Calculated defect formation energy and density of states near the Fermi level of point defects in crystals that contain selenium

For 9 point defects in crystals that contain selenium we compute the defect formation energy and density of states near the Fermi level with r2SCAN+D3(BJ) in GPAW. The table gives the values.

| crystal | crystal structure | defect | defect formation energy (eV) | DOS within 0.4 eV of the Fermi level (states/eV per atom) |
|---|---|---|---|---|
| TaW3Se8 | Pmm2 | Ta-on-W antisite (site 3 of 3), cell of 24 atoms | −0.843 | 0.4 |
| NbMoSe4 | P-6m2 | Mo-on-Nb antisite, cell of 24 atoms | 0.597 | 0.3 |
| TaMoSe4 | P-6m2 | Ta interstitial, cell of 25 atoms | 1.476 | 0.3 |
| TaSnSe4 | P2/m | Sn vacancy, cell of 23 atoms | 1.763 | 0.2 |
| ZrPtTeSe3 | P3m1 | Se vacancy (site 2 of 3), cell of 23 atoms | 1.796 | 0.2 |
| HfTeSe | P3m1 | Hf vacancy, cell of 26 atoms | 5.410 | 0.2 |
| TaMoSe2S2 | P-6m2 | Mo vacancy, cell of 23 atoms | 5.583 | 0.6 |
| TaWSe2S2 | P-6m2 | Ta vacancy, cell of 23 atoms | 5.887 | 0.4 |
| Zr2Pt3Se7S3 | P3m1 | Zr vacancy (next to 6 Se), cell of 44 atoms | 8.139 | 0.3 |

The defect formation energy is highest for the Zr vacancy in Zr2Pt3Se7S3, at 8.139 eV, and lowest for the Ta-on-W antisite in TaW3Se8, at −0.843 eV. Comparing the density of states near the Fermi level with the defect formation energy, we see no consistent pattern. Averaging over the 3 crystals that contain sulfur, we obtain a defect formation energy of 6.536 eV. The remaining crystals average 1.700 eV.

The protocol considers neutral defects only and references their energies to the pure elements for the exchanged atoms.